This table gives mean nearest-neighbour distance and minimum direct gap for 8 crystals that contain lead, all values calculated with PBEsol+D3 in GPAW.

| crystal | structure | mean nearest-neighbour distance (Å) | minimum direct gap (eV) |
|---|---|---|---|
| CsPbCl3 | cubic perovskite | 3.0223 | 1.67 |
| Cs2CdPbBr6 | Fm-3m | 2.9892 | 2.50 |
| CsPbF3 | cubic perovskite | 2.5859 | 2.43 |
| Cs2CdPbI6 | Fm-3m | 3.2055 | 1.65 |
| CsPbI3 | cubic perovskite | 3.3554 | 1.04 |
| Cs2CdPbCl6 | Fm-3m | 2.8456 | 3.18 |
| Cs2CdPbF6 | Fm-3m | 2.4417 | 4.34 |
| CaSn2PbO6 | P4/mmm | 2.1780 | 1.81 |

Crystals with a larger mean nearest-neighbour distance generally have a smaller minimum direct gap. Cs2CdPbCl6 departs from this: its mean nearest-neighbour distance is larger than that of CaSn2PbO6 (2.8456 Å against 2.1780 Å), yet its minimum direct gap is larger (3.18 eV against 1.81 eV).